**Exercise: Poisson's ratio and elastic constant C11 for a set of crystals of space group P-3m1**

We calculated the Poisson's ratio and elastic constant C11 for 11 crystals of space group P-3m1 with PET-MAD-S 1.6 in UPET 0.3.1. The results are given in the table.

| crystal | Poisson's ratio | C11 (GPa) |
|---|---|---|
| AlCu2Ag | 0.31 | 178.2 |
| Ge2PbS3 | 0.25 | 104.9 |
| SiC5 | 0.15 | 740.6 |
| YCd2Ge2 | 0.30 | 118.0 |
| AgAuSn2 | 0.35 | 88.6 |
| TaAl5 | 0.39 | 176.2 |
| Sc2VN3 | 0.22 | 466.4 |
| TiAlWC | 0.21 | 281.7 |
| Ga2InN3 | 0.28 | 413.0 |
| SrAl2GaSi | 0.32 | 98.8 |
| InAuSn2 | 0.36 | 76.6 |

The table showed a tendency for the Poisson's ratio to be lower in crystals whose elastic constant C11 was higher. This did not hold for AlCu2Ag and Ge2PbS3. Although the elastic constant C11 was higher for AlCu2Ag (178.2 GPa) than for Ge2PbS3 (104.9 GPa), the Poisson's ratio of AlCu2Ag (0.31) was higher than that of Ge2PbS3 (0.25). Of all entries, TaAl5 had the highest Poisson's ratio (0.39) and SiC5 the lowest Poisson's ratio (0.15).